Band gaps of crystals of space group I-42d

The band gaps given below for 8 crystals of space group I-42d were obtained from HSE06@PBE calculations performed with GPAW 26.7.0. The structures employed here were taken from earlier relaxations performed with PBE. The mean atomic mass requires no calculation, being determined by the composition of each crystal.

| crystal | mean atomic mass (u) | band gap (eV) |
|---|---|---|
| MgSiN2 | 20.10 | 4.76 |
| Zn2SiO4 | 31.83 | 4.46 |
| SiS2 | 30.74 | 4.33 |
| La2PbS4 | 87.61 | 3.34 |
| AlAgS2 | 49.74 | 3.04 |
| HfSe2 | 112.14 | 2.94 |
| ZnSiAs2 | 60.83 | 1.63 |
| MgSiSb2 | 73.98 | 1.41 |

Crystals with a larger band gap generally have a lower mean atomic mass, although the trend is not without exceptions. La2PbS4 and ZnSiAs2 provide a counterexample. The band gap of La2PbS4 is larger (3.34 eV against 1.63 eV), but the mean atomic mass of La2PbS4 is higher (87.61 u against 60.83 u). The same departure from the trend is seen for HfSe2 and MgSiSb2: the band gap is larger for HfSe2 (2.94 eV) than for MgSiSb2 (1.41 eV), but the mean atomic mass of HfSe2 (112.14 u) is higher than that of MgSiSb2 (73.98 u). Across the table, the band gap is largest for MgSiN2 (4.76 eV) and smallest for MgSiSb2 (1.41 eV).